Using the unnamed code with r2SCAN, we calculated the distance to the site's neighbours, gap between filled and empty levels and change in volume per atom of 10 cobalt-doped crystals that contain oxygen. Here are the numbers.

```
crystal	crystal structure	defect	mean distance to neighbours (Å)	gap between filled and empty levels (eV)	change in volume (%)
GaInO3	P6_3/mmc	Co-doped, cell of 40 atoms	1.9468	0.000	0.133
LiTaO3	R3c	Co-doped, cell of 40 atoms	1.9338	0.000	-1.307
BiFeO3	R3c	Co-doped, cell of 30 atoms	2.0300	0.000	-0.659
SrTiO3	I4/mcm	Co-doped, cell of 40 atoms	1.9513	0.023	-0.354
ZnO	wurtzite	Co-doped, cell of 48 atoms	1.9766	0.089	0.007
LaAlO3	R-3c	Co-doped, cell of 40 atoms	1.9714	0.897	1.203
LiAlO2	P4_12_12	Co-doped, cell of 32 atoms	1.8534	0.903	1.105
AlCuO2	P6_3/mmc	Co-doped, cell of 32 atoms	1.9217	1.316	-0.196
ZnGa2O4	spinel	Co-doped, cell of 28 atoms	1.9343	2.336	-1.176
Al2O3	R-3c	Co-doped, cell of 70 atoms	1.9216	2.814	0.020
```

Looking at the change in volume per atom, Co-doped LaAlO3 comes out on top with 1.203 %, and Co-doped LiTaO3 comes last with -1.307 %. We see no clear link between the gap between filled and empty levels and the change in volume per atom for these crystals.